# Crystals of space group R-3m: volume per atom and density

The table lists the volume per atom and density of 14 crystals of space group R-3m, calculated with LDA in CP2K. We obtain the mean atomic mass from the formula, not from the calculations.

```
crystal      mean atomic mass (u)  volume per atom (Å³)  density (g/cm³)
Zr2Al4C5                     31.9                  11.5             4.59
TiNiSi4                      36.5                  14.1             4.31
GaCuS2                       49.3                  18.6             4.41
Zr2CO                        52.6                  12.0             7.27
As2Se3                       77.4                  21.8             5.89
Y2Se3                        82.9                  26.5             5.21
RbKPb2O3                     83.9                  22.1             6.30
Sn2TeSe                     111.0                  28.0             6.58
GeBi2Se4                    115.2                  24.3             7.87
In2Te3                      122.5                  29.3             6.93
GeBi2Te2Se2                 129.1                  27.2             7.88
Bi2Se3                      131.0                  27.2             7.98
Pb6As3P                     149.9                  30.7             8.11
Bi4TeSe3                    150.1                  28.0             8.89
```

- Crystals with a larger volume per atom mostly have a higher mean atomic mass as well.
- Compare Sn2TeSe with GeBi2Te2Se2: Sn2TeSe has the larger volume per atom (28.0 Å³ versus 27.2 Å³) but the lower mean atomic mass (111.0 u versus 129.1 u).
- Of the crystals, 4 contain tellurium. Their mean volume per atom is 28.1 Å³, compared with 20.9 Å³ for the rest.
- The volume per atom ranges from 11.5 Å³ for Zr2Al4C5 to 30.7 Å³ for Pb6As3P.